**Density and volume per atom for crystals that contain gallium**

The values in the table are not measured but calculated: density and volume per atom for 19 crystals that contain gallium, obtained with PET-OMAD-S in UPET. The mean atomic mass is not a result of the calculations. It follows directly from the chemical formula.

```
crystal             structure  mean atomic mass (u)  density (g/cm³)  volume per atom (Å³)
ScGa2B3P6                P3m1                  33.6            3.522                 15.82
Ga2AsP                  P-4m2                  61.3            4.766                 21.37
GaIn3SbP3                  Pm                  78.6            4.998                 26.12
Al2Ga3N5                I-4m2                  33.3            5.019                 11.02
Ga2SbP                     Cm                  73.0            5.054                 24.00
Sc3GaN4                  R-3m                  32.6            5.058                 10.69
Ga5InAs5P                P3m1                  72.4            5.189                 23.17
Ga3In2SbAs4                Cm                  86.0            5.503                 25.96
Zr6Al5Ga                 C2/m                  62.7            5.578                 18.65
GaIn3SbAs3               Pmm2                  95.1            5.579                 28.30
Ga3As2N                    Cm                  62.2            5.643                 18.29
GaCuO2                 Pna2_1                  41.3            5.861                 11.71
AlGaIn2N4                  Cm                  47.8            6.057                 13.10
Ga4AsN3                  Pmm2                  49.5            6.058                 13.56
GaInTe2                  R-3m                 109.9            6.834                 26.71
ScNbGa4                  F222                  69.5            6.835                 16.87
Ga5Pd                  I4/mcm                  75.8            7.463                 16.87
YGaRh3       cubic perovskite                  93.5            8.474                 18.32
Nb3Ga              Cu3Au type                  87.1            8.607                 16.81
```

If we order the crystals by mean atomic mass, the volume per atom mostly increases along the list as well. A case that runs against it is Nb3Ga, whose mean atomic mass of 87.1 u exceeds the 61.3 u of Ga2AsP, while its volume per atom of 16.81 Å³ is smaller than the value for Ga2AsP, 21.37 Å³.

It is worth remembering that calculations like these do not show which of the crystals can be made. Some exist only on paper.